## Table of electron mean free path at 300 K, c-axis Drude plasma energy and density for crystals that contain zirconium

Below are electron mean free path at 300 K, c-axis Drude plasma energy and density of 6 crystals that contain zirconium. We calculated them with the unnamed plane-wave code at the PBEsol level.

| crystal | structure | electron mean free path at 300 K (nm) | c-axis Drude plasma energy (eV) | density (g/cm³) |
|---|---|---|---|---|
| Zr2TiIn | P4/mmm | 3.4 | 3.9 | 6.94 |
| Zr2VC3 | P-3m1 | 2.4 | 4.1 | 6.58 |
| ZrHf2C2N | P3m1 | 14.9 | 4.5 | 11.09 |
| ZrHfB2 | P4/mmm | 7.8 | 6.9 | 8.62 |
| ZrHf2CN2 | P-3m1 | 7.1 | 7.1 | 11.42 |
| Zr2HfN3 | P-3m1 | 6.1 | 8.0 | 9.56 |

Where the density is higher, the electron mean free path at 300 K is usually longer too. Compare ZrHf2CN2 (density 11.42 g/cm³, electron mean free path at 300 K 7.1 nm) with ZrHf2C2N (density 11.09 g/cm³, electron mean free path at 300 K 14.9 nm). Here the crystal with the higher density has the shorter electron mean free path at 300 K. ZrHf2CN2 has the highest density here (11.42 g/cm³). Zr2VC3 has the lowest (6.58 g/cm³).